Calculations with PBE in CP2K 2026.2 gave the maximum gap near the Fermi level, maximum shift of a host atom and defect formation energy listed here for 6 oxygen interstitials in crystals that contain oxygen.

| crystal | crystal structure | defect | max. gap near the Fermi level (eV) | max. shift of a host atom (Å) | defect formation energy (eV) |
|---|---|---|---|---|---|
| Hf3SnO8 | P-43m | O interstitial, cell of 25 atoms | 3.05 | 1.13 | 2.031 |
| SnO2 | P4_2/mnm | O interstitial, cell of 25 atoms | 0.47 | 0.73 | 4.593 |
| MgO | R-3m | O interstitial, −2.4% biaxial strain in the (111) plane, cell of 33 atoms | 4.55 | 0.69 | 8.108 |
| ZrHfO4 | I4_1/a | O interstitial, cell of 25 atoms | 4.10 | 0.64 | 1.957 |
| ZrSO | P4/nmm | O interstitial, cell of 25 atoms | 1.13 | 0.51 | 0.042 |
| BaSr2Ti3O9 | P4/mmm | O interstitial, cell of 31 atoms | 1.31 | 0.48 | 4.574 |

The maximum gap near the Fermi level is largest for the O interstitial in MgO (4.55 eV) and smallest for the O interstitial in SnO2 (0.47 eV). No clear connection between the maximum gap near the Fermi level and the defect formation energy appears in these data. The energies listed are for neutral defects. The pure elements serve as the source and sink of exchanged atoms.